Calculated surface energy, density of states near the Fermi level and work function for films with (100) faces

This entry collects the surface energy, density of states near the Fermi level and work function of 8 films with (100) faces. All values come from PBE calculations run in Quantum ESPRESSO.

| crystal | crystal structure | film | surface energy (J/m²) | DOS within 0.2 eV of the Fermi level (states/eV per atom) | work function (eV) |
|---|---|---|---|---|---|
| TiTaSi4(100) | Amm2 | 3.6 Å | 1.97 | 0.991 | 4.665 |
| CuSeS(100) | Pca2_1 | 9.0 Å | 0.19 | 0.678 | 5.110 |
| ScBN2(100) | C2/m | 10.1 Å | 1.53 | 0.152 | 4.722 |
| Co2SeC(100) | Pmn2_1 | 4.2 Å | 1.13 | 1.030 | 4.960 |
| PdSe2(100) | Pbca | 12.6 Å | 0.23 | 0.473 | 4.946 |
| ZrVSi(100) | P4/nmm | 7.4 Å | 2.46 | 0.883 | 3.906 |
| MnCoSi(100) | Pnma | 5.7 Å | 2.15 | 0.567 | 4.002 |
| Ti2SiC(100) | Pmn2_1 | 4.5 Å | 2.31 | 0.738 | 3.879 |

On the whole, the work function runs against the surface energy. Where the surface energy is higher, the work function is usually smaller. Compare Co2SeC(100) with PdSe2(100). The former has the higher surface energy, 1.13 J/m² against 0.23 J/m², but its work function is larger, 4.960 eV against 4.946 eV. Of the crystals in the table, CuSeS(100) has the largest work function, at 5.110 eV, and Ti2SiC(100) has the smallest, at 3.879 eV.